We calculated lattice parameter c and density of states near the Fermi level for 11 crystals of the NiAs type with PBEsol, using SIESTA. The table gives the results.

| crystal | c (Å) | DOS within 0.2 eV of the Fermi level (states/eV per atom) |
|---|---|---|
| FeS | 5.045 | 1.04 |
| FeTe | 4.997 | 1.04 |
| FeSe | 4.976 | 1.04 |
| CoTe | 5.220 | 0.89 |
| CuSe | 5.245 | 0.62 |
| GeSn | 7.082 | 0.52 |
| ZrS | 7.016 | 0.39 |
| InS | 6.998 | 0.33 |
| GeC | 5.293 | 0.30 |
| MgAu | 5.396 | 0.28 |
| ZnSe | 6.084 | 0.06 |

- With almost equal lattice parameter c, 5.220 Å for CoTe and 5.293 Å for GeC, the two differ clearly in density of states near the Fermi level: 0.89 states/eV per atom against 0.30 states/eV per atom.
- Crystals with a larger lattice parameter c mostly have a lower density of states near the Fermi level.
- Against this tendency, GeSn has a larger lattice parameter c than MgAu (7.082 Å against 5.396 Å) and still a higher density of states near the Fermi level (0.52 states/eV per atom against 0.28 states/eV per atom).
- A further deviation concerns ZrS and GeC. Although ZrS has the larger lattice parameter c (7.016 Å, compared with 5.293 Å for GeC), its density of states near the Fermi level is higher, at 0.39 states/eV per atom compared with 0.30 states/eV per atom for GeC.
- The mean density of states near the Fermi level is 1.04 states/eV per atom for the 3 crystals that contain iron and 0.42 states/eV per atom for the remainder.